**Calculated effective electron mass and minimum direct gap across crystals that contain zirconium**

Calculations with TPSS in VASP supply the effective electron mass and minimum direct gap of the 9 crystals that contain zirconium gathered in the following table. All structures had first been relaxed with r2SCAN. Unlike the other columns, the mean atomic mass comes from the formula, not from the calculations.

```json
[
  {"crystal": "ZrAl2PbO6 (R32)", "electron mass (mₑ)": 1.34, "mean atomic mass (u)": 45, "minimum direct gap (eV)": 2.81},
  {"crystal": "Zr3HfO8 (Pmm2)", "electron mass (mₑ)": 0.82, "mean atomic mass (u)": 48, "minimum direct gap (eV)": 4.39},
  {"crystal": "ZrPbBi2O6 (Pmm2)", "electron mass (mₑ)": 0.55, "mean atomic mass (u)": 81, "minimum direct gap (eV)": 1.29},
  {"crystal": "ZrHfSi2O8 (P2)", "electron mass (mₑ)": 0.95, "mean atomic mass (u)": 38, "minimum direct gap (eV)": 3.59},
  {"crystal": "Zr4Se7S (C2)", "electron mass (mₑ)": 0.98, "mean atomic mass (u)": 79, "minimum direct gap (eV)": 1.77},
  {"crystal": "Zr3Hf3N4O6 (Cm)", "electron mass (mₑ)": 1.06, "mean atomic mass (u)": 60, "minimum direct gap (eV)": 3.07},
  {"crystal": "ZrHfO4 (I4_1/a)", "electron mass (mₑ)": 0.85, "mean atomic mass (u)": 56, "minimum direct gap (eV)": 4.50},
  {"crystal": "ZrSnPb2O6 (P4/mmm)", "electron mass (mₑ)": 0.28, "mean atomic mass (u)": 72, "minimum direct gap (eV)": 2.48},
  {"crystal": "ZrHfSn2O8 (P2)", "electron mass (mₑ)": 0.40, "mean atomic mass (u)": 53, "minimum direct gap (eV)": 3.30}
]
```

In general, a larger minimum direct gap goes with a lower mean atomic mass, though not in every case. For ZrHfO4, the minimum direct gap of 4.50 eV exceeds the 2.81 eV of ZrAl2PbO6, yet its mean atomic mass is higher, 56 u against 45 u, contrary to the trend. At the top of the range in minimum direct gap stands ZrHfO4 with 4.50 eV, while ZrPbBi2O6, with 1.29 eV, sits at the bottom. Splitting the table, the 5 crystals that contain hafnium average 3.77 eV in minimum direct gap, and the rest 2.09 eV.